## Crystals that contain sulfur: mean nearest-neighbour distance and density

The following table gives mean nearest-neighbour distance and density for 15 crystals that contain sulfur. The values were obtained from PBE+D3(BJ) calculations performed with VASP. The mean atomic mass is not a calculated result but follows directly from the chemical formula.

| crystal | structure | mean nearest-neighbour distance (Å) | density (g/cm³) | mean atomic mass (u) |
|---|---|---|---|---|
| HfWSe3S | P3m1 | 2.5625 | 8.26 | 105.22 |
| ZrSn2Se3S3 | P3m1 | 2.6358 | 5.15 | 73.53 |
| GaS | R3m | 2.3405 | 3.95 | 50.89 |
| NbWTeS3 | Pm | 2.4720 | 7.12 | 83.42 |
| Hf5Te2Se2S6 | Cm | 2.5853 | 6.92 | 99.86 |
| PtTeS | P6_3mc | 2.5678 | 9.57 | 118.25 |
| MgCd3Se2S2 | Amm2 | 2.5253 | 4.64 | 72.95 |
| TiSn2Se3S3 | R3 | 2.5290 | 4.95 | 68.71 |
| Mo2TeSeS2 | P3m1 | 2.5004 | 6.60 | 77.10 |
| Ti3MoSeS7 | P3m1 | 2.4255 | 4.10 | 45.25 |
| HfSnS4 | P2/m | 2.5472 | 5.30 | 70.91 |
| TaMo3Te3S5 | Pm | 2.4948 | 6.99 | 84.33 |
| CdCu2SnS4 | C2 | 2.4562 | 5.76 | 60.81 |
| SiPbS4 | P-4m2 | 2.3418 | 4.31 | 60.59 |
| TaWS4 | P-6m2 | 2.4358 | 7.54 | 82.17 |

The highest density in the table belongs to PtTeS (9.57 g/cm³). The lowest belongs to GaS (3.95 g/cm³). In general, the density is higher where the mean atomic mass is higher, although the trend is not strict.

The tendency does not hold for Hf5Te2Se2S6 compared with TaWS4. Although the mean atomic mass of Hf5Te2Se2S6 is higher, 99.86 u as opposed to 82.17 u, its density of 6.92 g/cm³ is lower than the 7.54 g/cm³ of TaWS4. Although the atoms of Hf5Te2Se2S6 are heavier, it is the less dense of the two. This follows entirely from the volume per atom, which is 23.973 Å³ for Hf5Te2Se2S6 against 18.089 Å³ for TaWS4. Averaged over the 5 crystals that contain tellurium, the density is 7.44 g/cm³. For the remaining crystals the mean is 5.40 g/cm³.